Crystals of space group I-4m2 that contain phosphorus: formation energy, estimated Vickers hardness and elastic constant C13

All the values in the table below come from calculations, not measurements: PET-OMAD-S in UPET 0.3.1 was used to work out the formation energy, estimated Vickers hardness and elastic constant C13 of 10 crystals of space group I-4m2 that contain phosphorus.

| crystal | formation energy (eV/atom) | estimated Vickers hardness (GPa) | C13 (GPa) |
|---|---|---|---|
| Ga2BP3 | -0.2381 | 9.23 | 69.88 |
| Ga3AsP2 | -0.3672 | 6.44 | 54.22 |
| Al5AsP4 | -0.5383 | 6.22 | 61.16 |
| Al3AsP2 | -0.5186 | 6.06 | 59.86 |
| AlGa2SbP2 | -0.3147 | 5.38 | 51.38 |
| Al2In3P5 | -0.3348 | 5.19 | 56.85 |
| AlIn2P3 | -0.3130 | 5.09 | 55.86 |
| GaIn4P5 | -0.2292 | 4.92 | 54.04 |
| Al3Sb2P | -0.2173 | 4.73 | 45.15 |
| In3AsP2 | -0.1983 | 4.40 | 48.86 |

The elastic constant C13 ranges from 45.15 GPa for Al3Sb2P up to 69.88 GPa for Ga2BP3. There is a tendency here: the higher the elastic constant C13, the higher the estimated Vickers hardness. It does not hold for every pair. Compare Al3AsP2 with Ga3AsP2. Although Al3AsP2 has the higher elastic constant C13 of the two (59.86 GPa and 54.22 GPa), its estimated Vickers hardness of 6.06 GPa is lower than the 6.44 GPa of Ga3AsP2. The same thing happens with AlIn2P3 and AlGa2SbP2. Although AlIn2P3 has a higher elastic constant C13 than AlGa2SbP2 (55.86 GPa versus 51.38 GPa), its estimated Vickers hardness is lower (5.09 GPa versus 5.38 GPa). Only one element differs along the series Al3AsP2 59.86 GPa, Ga3AsP2 54.22 GPa, In3AsP2 48.86 GPa, each time taking the next element down the same group, and each step brings a fall in the elastic constant C13.